**Calculated mean nearest-neighbour distance, density, minimum optical phonon frequency and density of states near the Fermi level for crystals of two elements**

This report covers 8 crystals of two elements. Their mean nearest-neighbour distance, density, minimum optical phonon frequency and density of states near the Fermi level were obtained from AM05 calculations carried out with SIESTA.

| crystal | mean nearest-neighbour distance (Å) | density (g/cm³) | min. optical phonon at Γ (cm⁻¹) | DOS within 0.2 eV of the Fermi level (states/eV per atom) |
|---|---|---|---|---|
| ScNi2 (cubic Laves) | 2.54 | 6.861 | 128.9 | 0.7 |
| FeNi (P4/mmm) | 2.47 | 8.871 | 227.9 | 0.6 |
| NaCd3 (Cu3Au type) | 3.14 | 6.822 | 76.2 | 0.4 |
| In2Au (antifluorite) | 2.83 | 10.111 | 121.5 | 0.3 |
| NiSi2 (fluorite) | 2.33 | 4.876 | 318.7 | 0.3 |
| LiAg7 (Fm-3m) | 2.86 | 9.555 | 59.0 | 0.3 |
| NaAu2 (P6/mmm) | 2.79 | 12.248 | 10.4 | 0.2 |
| HfB2 (P6/mmm) | 2.04 | 11.364 | 457.0 | 0.1 |

HfB2 has the highest minimum optical phonon frequency in the table, at 457.0 cm⁻¹, and NaAu2 has the lowest minimum optical phonon frequency, at 10.4 cm⁻¹. There is a tendency in the table: a larger mean nearest-neighbour distance mostly comes with a lower minimum optical phonon frequency. Compare NaCd3 with NaAu2. Although NaCd3 has a larger mean nearest-neighbour distance (3.14 Å versus 2.79 Å), its minimum optical phonon frequency is higher (76.2 cm⁻¹ versus 10.4 cm⁻¹).